Calculated values of defect formation energy, outward shift of the neighbours and maximum shift of a host atom for 16 point defects in crystals that contain gallium follow. All runs used MACE-MPA-0 in MACE.

| crystal | crystal structure | defect | defect formation energy (eV) | mean outward shift of neighbours (Å) | max. shift of a host atom (Å) |
|---|---|---|---|---|---|
| AlGaO3 | R32 | Al vacancy, cell of 39 atoms | 11.829 | 0.17 | 0.20 |
| InGaZnO4 | R3m | In vacancy, cell of 27 atoms | 7.800 | 0.28 | 0.47 |
| Al5GaN6 | P3m1 | Ga vacancy, cell of 47 atoms | 6.269 | 0.15 | 0.33 |
| AlGa3In4N8 | P3m1 | In vacancy (site 2 of 4), cell of 47 atoms | 5.394 | 0.06 | 0.06 |
| Ga3InN4 | P6_3mc | In vacancy, cell of 31 atoms | 5.186 | 0.09 | 0.16 |
| AlGaB2N4 | P3m1 | N vacancy (next to 4 B), cell of 31 atoms | 3.610 | 0.51 | 0.53 |
| MgZnGa4O8 | F-43m | Zn-on-Ga antisite, cell of 28 atoms | 2.497 | 0.08 | 0.11 |
| GaCuSeS | I2_12_12_1 | Ga-on-S antisite, cell of 32 atoms | 2.158 | 0.10 | 0.33 |
| Al2Ga2As3P | P3m1 | As-on-Al antisite (next to 1 As and 3 P), cell of 32 atoms | 2.083 | 0.09 | 0.12 |
| GaIn3As4 | P-43m | Ga vacancy, cell of 31 atoms | 1.948 | -0.18 | 0.18 |
| Al2GaIn2P5 | R3m | In-on-Al antisite (site 1 of 2), cell of 30 atoms | 0.761 | 0.15 | 0.17 |
| GaAlSb2 | R3m | Ga-on-Al antisite, cell of 28 atoms | 0.018 | 0.00 | 0.01 |
| AlGa2In2As5 | R3m | Ga-on-In antisite (site 1 of 2), cell of 40 atoms | -0.316 | -0.13 | 0.15 |
| GaInP2 | Pm | Ga-on-In antisite (site 1 of 3), cell of 24 atoms | -0.329 | -0.12 | 0.16 |
| Sc2GaInN4 | P3m1 | Ga-on-In antisite, cell of 32 atoms | -1.094 | -0.17 | 0.17 |
| GaInN2 | P-4m2 | Ga-on-In antisite, cell of 32 atoms | -1.097 | -0.16 | 0.16 |

The largest outward shift of the neighbours belongs to the N vacancy in AlGaB2N4, the smallest to the Ga vacancy in GaIn3As4. The outward shift of the neighbours tends to be larger where the defect formation energy is higher. The In vacancy in AlGa3In4N8 runs against this: its defect formation energy is higher than that of the In-on-Al antisite in Al2GaIn2P5 (5.394 eV against 0.761 eV), but its outward shift of the neighbours is smaller (0.06 Å against 0.15 Å). Another pair runs against the tendency: the Ga vacancy in GaIn3As4 has the higher defect formation energy (1.948 eV, against -0.329 eV for the Ga-on-In antisite in GaInP2) but the smaller outward shift of the neighbours (-0.18 Å, against -0.12 Å). The 9 crystals that contain indium have a mean outward shift of the neighbours of -0.02 Å, the others one of 0.16 Å.